Calculations with r2SCAN+rVV10 in VASP 6.6.1 provide the density of states near the Fermi level and maximum atomic spin moment of 9 crystals that contain palladium, which are set out in the table below. The geometries were not relaxed anew here, but taken from an earlier relaxation with PBEsol. It should be kept in mind that the mean atomic mass is determined by the formula and is not an outcome of the calculations.

| crystal | structure | mean atomic mass (u) | DOS within 0.2 eV of the Fermi level (states/eV per atom) | max. spin moment of an atom (μB) |
|---|---|---|---|---|
| Mn3Pd | Cu3Au type | 67.8 | 1.2 | 3.10 |
| Co5Ni4Pd | P3m1 | 63.6 | 0.9 | 1.98 |
| MnFe2Pd5Pt2 | P4mm | 108.9 | 0.8 | 4.03 |
| FePd3 | Cu3Au type | 93.8 | 0.6 | 3.49 |
| AlFeCu3Pd3 | P-4m2 | 74.1 | 0.5 | 3.36 |
| TiFePd6 | P4/mmm | 92.8 | 0.4 | 3.57 |
| Mn2CoPd | P4/mmm | 68.8 | 0.4 | 3.67 |
| MnPd2Sb | Heusler | 97.4 | 0.3 | 4.18 |
| Al4CoNiPd2 | I4mm | 54.8 | 0.3 | 1.36 |

Within this set, MnPd2Sb has the largest maximum atomic spin moment, at 4.18 μB, whereas Al4CoNiPd2 has the smallest maximum atomic spin moment, at 1.36 μB. In most cases, a crystal whose mean atomic mass is higher than that of another also has the larger maximum atomic spin moment of the two, though some pairs depart from this pattern. FePd3 runs against this tendency: its mean atomic mass of 93.8 u is higher than that of Mn2CoPd (68.8 u), yet its maximum atomic spin moment, 3.49 μB, is smaller than the 3.67 μB found for Mn2CoPd. The 3 crystals that contain cobalt have a mean maximum atomic spin moment of 2.34 μB, while the remaining ones have a mean of 3.62 μB.